Table of band gap and effective electron mass for crystals that contain zinc

The data cover 13 crystals that contain zinc. Their band gap and effective electron mass were computed in VASP at the r2SCAN level. A prior relaxation with LDA provided the structures for these calculations.

| crystal | structure | band gap (eV) | electron mass (mₑ) |
|---|---|---|---|
| MgZnSe2 | R3m | 2.413 | 0.16 |
| MgZn2CdO4 | Pmm2 | 1.260 | 0.22 |
| MgZnF4 | Cmmm | 5.832 | 0.51 |
| MgZnGe2O6 | R3 | 3.907 | 0.31 |
| Mg6ZnCdSe8 | Cmmm | 0.836 | 0.27 |
| Mg6ZnCdO8 | Cmmm | 2.644 | 0.35 |
| MgZnSi2O6 | R3 | 5.671 | 0.40 |
| Mg3ZnSe4 | P4/mmm | 0.830 | 0.27 |
| Zn2Cd2Te3Se | R3m | 0.763 | 0.13 |
| Mg6ZnCdS8 | Cmmm | 1.526 | 0.34 |
| Zn2Cd2TeSe3 | R3m | 0.376 | 0.10 |
| MgZnSn2O6 | R3 | 2.866 | 0.28 |
| Zn2SiGeP4 | I-4 | 1.313 | 0.48 |

The largest effective electron mass in the table belongs to MgZnF4, at 0.51 mₑ. The smallest belongs to Zn2Cd2TeSe3, at 0.10 mₑ. As a rule, a larger band gap comes with a larger effective electron mass. The trend is clear but not strict. MgZnGe2O6 and Zn2SiGeP4 form an exception. The band gap of MgZnGe2O6 is 3.907 eV, against 1.313 eV for Zn2SiGeP4. The effective electron mass of MgZnGe2O6 is 0.31 mₑ, which is smaller than the 0.48 mₑ of Zn2SiGeP4. Calculations of this kind do not show whether all of these crystals can be made. Some of them exist only on paper.